### Worked example: densities of states near the Fermi level of crystals that contain bismuth

For this exercise, 8 crystals that contain bismuth were calculated with LAK in VASP, and the table gives their densities of states near the Fermi level. The atomic positions and cell shapes come from an earlier relaxation with PBE. The mean atomic mass is taken from the formula, not computed in the calculations.

```
crystal             mean atomic mass (u)  DOS within 0.2 eV of the Fermi level (states/eV per atom)
Ca2TaBiO6 (P4/mmm)                 56.61                                                        0.1
BiSbO4 (P-4m2)                     65.79                                                        0.1
CuBiTe2 (R3m)                     131.93                                                        0.2
CuAg5Bi2 (Pmm2)                   127.61                                                        0.3
Al2RuBiO6 (R3)                     46.00                                                        0.4
Pd5SnBi (R3m)                     122.83                                                        0.5
GaNi2Bi (Pmn2_1)                   99.02                                                        0.6
TiBiO3 (R3m)                       60.97                                                        0.7
```

In this table, the mean atomic mass and the density of states near the Fermi level show no clear relation.